# Minimum direct gaps for a set of crystals that contain tellurium

For 7 crystals that contain tellurium, the minimum direct gaps were calculated with revPBE in FLEUR, and the results are collected in the table. Before these calculations, the structures were relaxed with a different method, PBE+D3(BJ). The mean atomic mass requires no calculation beyond the formula, so it is not a computed result.

| crystal | mean atomic mass (u) | minimum direct gap (eV) |
|---|---|---|
| WTeS (R3m) | 114 | 1.66 |
| MoTeS (R3m) | 85 | 1.51 |
| WTeSe (R3m) | 130 | 1.45 |
| ScBiTe2S (R3m) | 108 | 0.63 |
| Ga4TeSe2S (P3m1) | 75 | 0.44 |
| Bi2Te3 (R-3m) | 160 | 0.30 |
| In4TeSe2S (P3m1) | 97 | 0.25 |

Among these crystals, the minimum direct gap is largest for WTeS and smallest for In4TeSe2S, at 1.66 eV and 0.25 eV respectively. The minimum direct gap does not follow the mean atomic mass in any clear way for these crystals.